## Distance to the site's neighbours and change in volume per atom across boron-doped crystals

The table lists distance to the site's neighbours and change in volume per atom for 8 boron-doped crystals, all computed with PET-OMat-S in UPET.

| crystal | crystal structure | defect | mean distance to neighbours (Å) | change in volume (%) |
|---|---|---|---|---|
| SiO2 | P1 | B-doped, cell of 48 atoms | 1.483 | -2.82 |
| SiC7 | P-42m | B-doped, +0.8% biaxial strain in the (001) plane, cell of 32 atoms | 1.718 | 0.29 |
| SiC | C2/m | B-doped, cell of 72 atoms | 1.752 | -1.12 |
| Si5Ge6Sn | P3m1 | B-doped, cell of 36 atoms | 2.158 | -2.48 |
| InAs | zinc blende | B-doped, cell of 32 atoms | 2.184 | -4.48 |
| TiWC2 | R-3m | B-doped, cell of 52 atoms | 2.186 | 0.35 |
| NbMoCN | P6_3mc | B-doped, cell of 32 atoms | 2.254 | 0.56 |
| Hf3CN2 | Immm | B-doped, cell of 30 atoms | 2.300 | 0.78 |

The largest change in volume per atom belongs to B-doped Hf3CN2 (0.78 %) and the smallest to B-doped InAs (-4.48 %). The change in volume per atom and the distance to the site's neighbours tend to move together: larger change in volume per atom, larger distance to the site's neighbours. B-doped SiC7 breaks the pattern relative to B-doped InAs, with a larger change in volume per atom (0.29 % vs -4.48 %) but a smaller distance to the site's neighbours (1.718 Å vs 2.184 Å). The change in volume per atom averages 0.17 % over the 5 crystals that contain carbon and -3.26 % over the rest.